For 18 crystals that contain niobium I computed volumes per atom at the r2SCAN level in GPAW. The table gives the values. I derived the mean atomic mass from each formula. It is not a calculated result.

\begin{tabular}{lrrr}
\hline
crystal & structure & mean atomic mass (u) & volume per atom (Å³) \\
\hline
NbVC2 & P4/mmm & 41.97 & 10.23 \\
NbMoN2 & P-6m2 & 54.22 & 10.37 \\
TaNbVC3 & P-3m1 & 60.14 & 10.48 \\
NbN & NiAs type & 53.46 & 10.61 \\
TaNbN2 & Amm2 & 75.47 & 10.81 \\
Nb3RuO8 & Immm & 42.32 & 11.46 \\
Ta2NbCo9 & P-3m1 & 82.10 & 11.74 \\
Ti2TaNbCo8 & R3m & 70.09 & 12.20 \\
KNb4O5F & P4/mmm & 46.34 & 13.11 \\
Sr2NbPbO6 & P4/mmm & 57.13 & 14.68 \\
Ti2TaNbCu2Ru2 & Pmmm & 87.35 & 14.98 \\
TiNbAl6 & P4/mmm & 37.83 & 15.60 \\
TaNbMo6 & P4/mmm & 106.19 & 16.18 \\
TaNbAsP & Cm & 94.94 & 16.67 \\
TaNb3As2P2 & Cm & 83.93 & 16.72 \\
TaNbW2As8 & Cm & 103.41 & 17.59 \\
Nb3Sb & Pm-3n & 100.12 & 18.39 \\
Nb6SnPb & Pm-3 & 110.42 & 18.88 \\
\hline
\end{tabular}

Crystals with a higher mean atomic mass mostly have a larger volume per atom as well. This does not hold for TaNbVC3 and TiNbAl6. Although TaNbVC3 has the higher mean atomic mass (60.14 u against 37.83 u), its volume per atom of 10.48 Å³ is smaller than that of TiNbAl6, 15.60 Å³. The largest volume per atom in the table belongs to Nb6SnPb (18.88 Å³), the smallest to NbVC2 (10.23 Å³).

The results do not establish that all of these crystals can be made. Some of them are only known on paper.